I calculated the band gaps of 8 crystals that contain sulfur with revPBE+D3(BJ), using VASP, and the values are collected below. The calculations start from structures previously relaxed with PBEsol. I list the mean atomic mass for reference. It comes from the formula, not from the calculations.

| crystal | structure | mean atomic mass (u) | band gap (eV) |
|---|---|---|---|
| Zn5TeSeS3 | Imm2 | 63.0 | 1.323 |
| Zn2Cd4Se3S3 | Pc | 76.1 | 1.044 |
| Zn5TeSeS3 | C222 | 63.0 | 1.511 |
| Zn2Cd4Se3S3 | Pm | 76.1 | 1.024 |
| Ga2SeS | Pmn2_1 | 62.6 | 1.478 |
| ZnCd2S3 | P3m1 | 64.4 | 1.411 |
| AlGa2InS6 | R3 | 47.4 | 1.127 |
| CaCdS2O8 | Amm2 | 28.7 | 3.722 |

Crystals with a larger band gap mostly have a lower mean atomic mass. Zn5TeSeS3 (C222) and AlGa2InS6 go against this. Zn5TeSeS3 (C222) has the larger band gap of the two (1.511 eV against 1.127 eV), but its mean atomic mass of 63.0 u is higher than the 47.4 u of AlGa2InS6. CaCdS2O8 has the largest band gap in the table (3.722 eV), and Zn2Cd4Se3S3 (Pm) has the smallest band gap (1.024 eV). The mean band gap is 1.263 eV for the 5 crystals that contain zinc and 2.109 eV for the remaining ones.

revPBE+D3(BJ) tends to give band gaps that are smaller than measured ones.